We ran r2SCAN calculations in VASP 6.6.1 on 11 crystals of three elements and collected their density, mean nearest-neighbour distance and formation energy in the table below. The mean atomic mass is not a calculated result. It follows directly from the formula.

```
crystal    structure  density (g/cm³)  mean atomic mass (u)  mean nearest-neighbour distance (Å)  formation energy (eV/atom)
TaIrO4          Pmmm           10.641                  72.9                                2.001                     -1.9585
MgSiSb2          R3m            3.980                  74.0                                2.614                      0.0345
MgSb2O6         Cmmm            5.915                  40.4                                1.955                     -1.9546
Li8ICl7        Fm-3m            2.497                  26.9                                2.572                     -1.9717
ZrNb3C4         Pmmm            7.445                  52.2                                2.249                     -0.7982
Al8Pt7Ru       Pm-3m           12.293                 105.2                                2.635                     -0.9851
TiSi2C3       P6_3mc            3.449                  23.3                                1.912                     -0.2656
ZrHf3S8        P-42m            6.007                  73.6                                2.508                     -1.5521
HfRuN             Pm           12.242                  97.9                                2.091                     -0.6630
In5Ag4Sn3         Cm            8.263                 113.5                                2.933                      0.0251
Na2SiO3       Cmc2_1            2.661                  20.3                                1.841                     -2.5954
```

The mean nearest-neighbour distance ranges from 1.841 Å for Na2SiO3 up to 2.933 Å for In5Ag4Sn3. On the whole, the mean atomic mass goes up as the mean nearest-neighbour distance goes up. Expect some exceptions. Take Li8ICl7 (mean nearest-neighbour distance 2.572 Å, mean atomic mass 26.9 u) and TaIrO4 (mean nearest-neighbour distance 2.001 Å, mean atomic mass 72.9 u). The first has the larger mean nearest-neighbour distance, but its mean atomic mass is lower, which goes against the trend.